**Maximum atomic spin moment and gap between filled and empty levels, point defects in crystals that contain calcium**

The table below holds maximum atomic spin moment and gap between filled and empty levels for 13 point defects in crystals that contain calcium. All values were calculated with r2SCAN using VASP.

```
crystal,crystal structure,defect,max. spin moment of an atom (μB),gap between filled and empty levels (eV)
CaFeSeO,Pnma,"Fe interstitial, cell of 33 atoms",3.408,0.41
CaCl2,Pnnm,25% Sb,0.398,1.13
Ca3Zn2Cu2P4,P-3m1,"Zn-on-P antisite (4-fold site), cell of 44 atoms",0.100,0.00
Ca6PtO8,Fm-3m,"Li interstitial, cell of 31 atoms",0.546,0.65
CaO2,C2/c,12.5% Y,0.215,0.00
SrCa4S5,R-3m,"As-doped, cell of 30 atoms",0.335,0.29
Ca2Nb2O7,Fd-3m,"Na-doped, cell of 44 atoms",0.354,0.25
SrCaSb,I4/mmm,"Pb-doped, cell of 30 atoms",0.011,0.00
CaSe,rock salt,"As-doped, cell of 32 atoms",0.281,0.00
CaF2,fluorite,"Mn-doped, cell of 24 atoms",4.655,5.03
CaAl2O4,P2_1/m,3.12% P,0.354,1.46
CaSnO3,R-3,25% Ga,0.161,0.00
CaTiGeO5,C2/c,"P-doped, cell of 32 atoms",0.345,1.24
```

Where the maximum atomic spin moment is larger, the gap between filled and empty levels is mostly larger too. The Fe interstitial in CaFeSeO and CaAl2O4 with 3.12% P go against the trend. Maximum atomic spin moment: 3.408 μB and 0.354 μB. Gap between filled and empty levels: 0.41 eV and 1.46 eV, so the gap between filled and empty levels of the Fe interstitial in CaFeSeO is smaller. The Li interstitial in Ca6PtO8 against P-doped CaTiGeO5 is a further case. The maximum atomic spin moment of the Li interstitial in Ca6PtO8 is larger (0.546 μB against 0.345 μB), while its gap between filled and empty levels, at 0.65 eV, is smaller than the 1.24 eV found for P-doped CaTiGeO5.